**Worked example: minimum direct gap, electron affinity and ionisation energy of sheets that contain selenium**

Here we look at 14 sheets that contain selenium. Their minimum direct gap, electron affinity and ionisation energy were calculated with LDA, using PySCF, and are collected in the table. Before these calculations, the structures were relaxed with a different method, r2SCAN+D3(BJ).

| crystal | form | minimum direct gap (eV) | electron affinity (eV) | ionisation energy (eV) |
|---|---|---|---|---|
| WSeS | 4 layers | 1.7 | 3.531 | 4.47 |
| WTeSe | 4 layers | 1.3 | 3.658 | 4.27 |
| W2SeS3 | single layer | 1.8 | 3.693 | 5.52 |
| WMoSe3S | 2 layers | 1.6 | 3.751 | 4.90 |
| WMoSe4 | single layer | 1.5 | 3.781 | 5.29 |
| GaSe | parallel, Se over Ga | 1.4 | 4.292 | 5.67 |
| AgSbP2Se6 | single layer | 1.4 | 4.371 | 5.66 |
| Sb2Te2Se | 2 layers | 0.4 | 4.787 | 5.18 |
| BiSb3Te3Se3 | single layer | 0.9 | 4.842 | 5.35 |
| In2TeSe | 2 layers | 0.8 | 4.936 | 5.64 |
| Bi2TeSe2 | 2 layers | 0.7 | 5.042 | 5.73 |
| BiSbSe3 | 2 layers | 0.4 | 5.203 | 5.58 |
| ZrHf3Se8 | single layer | 0.5 | 5.321 | 5.79 |
| ZrPtSn2Se8 | 2 layers | 0.4 | 5.592 | 5.91 |

Here the electron affinity and the minimum direct gap tend to move in opposite directions. Check WMoSe4 and WTeSe for yourself. WMoSe4 has the larger electron affinity (3.781 eV, against 3.658 eV for WTeSe), yet its minimum direct gap (1.5 eV) is larger than that of WTeSe (1.3 eV). Another exception is found when we compare Bi2TeSe2 with Sb2Te2Se. The electron affinity of Bi2TeSe2 is larger, 5.042 eV against 4.787 eV, but its minimum direct gap is larger: 0.7 eV for Bi2TeSe2 and 0.4 eV for Sb2Te2Se. Of the crystals in the table, 3 contain sulfur. Their mean minimum direct gap is 1.7 eV, compared with 0.9 eV for all the others.